### Table of effective hole mass and density for crystals that contain sulfur

For 10 crystals that contain sulfur, the effective hole mass and density were calculated with r2SCAN using VASP and are given below.

```
crystal       structure  hole mass (mₑ)  density (g/cm³)
ZnHgS2           Pmc2_1           0.308             6.07
Zn2Cd4Se5S         P3m1           0.349             5.32
Zn4Te2SeS          Pmm2           0.265             5.28
Cd6SeS5            P3m1           0.446             4.86
Mg2ZnCdSe2S2         Cm           0.634             4.80
MgIn4CdS8         F-43m           1.131             4.42
In2CdS4            Ama2           0.619             4.25
Mg5TeSe2S2           Cm           0.788             3.83
Ca2Mg4Se3S3        P2/c           0.518             3.40
Li2SeS           P6_3mc           0.804             2.92
```

The density and the effective hole mass tend to run in opposite directions: a higher density usually comes with a smaller effective hole mass. MgIn4CdS8 does not follow this tendency: its density is higher than that of Ca2Mg4Se3S3 (4.42 g/cm³ compared with 3.40 g/cm³), yet its effective hole mass is larger (1.131 mₑ compared with 0.518 mₑ).